## Calculated formation energy, density and volume per atom of crystals that contain phosphorus

This memo collects calculated formation energy, density and volume per atom for 9 crystals that contain phosphorus. The calculations were run with PBE in GPAW. Unlike the other columns, the mean atomic mass comes from the formula alone, not from the calculations.

```
crystal    structure  mean atomic mass (u)  formation energy (eV/atom)  density (g/cm³)  volume per atom (Å³)
Au2SiP2         Cmcm                  96.8                        0.14             7.96                  20.2
ZrNiP          P-62m                  60.3                       −1.08             6.96                  14.4
Nb4Pd3P8       P-4m2                  62.6                       −0.53             6.73                  15.4
La2PN           R-3m                  80.7                       −1.32             5.86                  22.9
Sr2CdP2         Ibam                  69.9                       −0.86             4.21                  27.6
CdP2          Pna2_1                  58.1                       −0.16             4.05                  23.9
LiAlSn2P4        I-4                  49.4                       −0.30             3.49                  23.5
KBa2PCl2       P-6m2                  69.3                       −1.71             3.26                  35.3
SiGe2P4       P2_1/m                  42.5                        0.18             3.01                  23.5
```

In most cases, a larger volume per atom goes together with a lower density. Comparing Sr2CdP2 with SiGe2P4 shows an exception. The volume per atom of Sr2CdP2 is larger (27.6 Å³ against 23.5 Å³), while its density is higher (4.21 g/cm³ against 3.01 g/cm³). Density equals mean atomic mass divided by volume per atom. For Sr2CdP2, the volume per atom is larger than for SiGe2P4, but the mean atomic mass is 69.9 u against 42.5 u. The heavier atoms explain why Sr2CdP2 is still the denser of the two.